This table holds the surface energy and work function of 12 films that contain silicon. All values were computed in Quantum ESPRESSO at the PBEsol level.

```json
[
  {"crystal": "NiSi(100)", "crystal structure": "Pnma", "film": "7.6 Å", "surface energy (J/m²)": 2.419, "work function (eV)": 4.9},
  {"crystal": "VCoNiSi3(11-20)", "crystal structure": "R3m", "film": "3.8 Å", "surface energy (J/m²)": 2.222, "work function (eV)": 4.8},
  {"crystal": "TiSi2(010)", "crystal structure": "Fddd", "film": "10.2 Å", "surface energy (J/m²)": 2.194, "work function (eV)": 4.7},
  {"crystal": "TaSiC2(11-20)", "crystal structure": "R3m", "film": "4.8 Å", "surface energy (J/m²)": 2.128, "work function (eV)": 4.5},
  {"crystal": "TiNbSi3Ge(100)", "crystal structure": "C2", "film": "8.4 Å", "surface energy (J/m²)": 2.048, "work function (eV)": 4.4},
  {"crystal": "Pd2SiGe(010)", "crystal structure": "Pmc2_1", "film": "12.3 Å", "surface energy (J/m²)": 1.775, "work function (eV)": 4.4},
  {"crystal": "FeSi2(110)", "crystal structure": "fluorite", "film": "7.6 Å", "surface energy (J/m²)": 1.765, "work function (eV)": 4.9},
  {"crystal": "NiPdSi2(010)", "crystal structure": "P2_1/m", "film": "5.1 Å", "surface energy (J/m²)": 1.761, "work function (eV)": 4.6},
  {"crystal": "CoCuSiGe(010)", "crystal structure": "Pmc2_1", "film": "17.2 Å", "surface energy (J/m²)": 1.752, "work function (eV)": 4.1},
  {"crystal": "TiPdSi2(010)", "crystal structure": "P2_1/m", "film": "3.5 Å", "surface energy (J/m²)": 1.578, "work function (eV)": 4.6},
  {"crystal": "Si4Ge2SnC3(11-20)", "crystal structure": "P3m1", "film": "6.9 Å", "surface energy (J/m²)": 0.792, "work function (eV)": 4.3},
  {"crystal": "BaSi(001)", "crystal structure": "Cmcm", "film": "8.2 Å", "surface energy (J/m²)": 0.661, "work function (eV)": 2.5}
]
```

Crystals with a larger work function mostly have a higher surface energy as well, though not in every case. FeSi2(110) and TaSiC2(11-20) go the other way. Although the work function of FeSi2(110) is larger (4.9 eV versus 4.5 eV), its surface energy of 1.765 J/m² is lower than the 2.128 J/m² found for TaSiC2(11-20).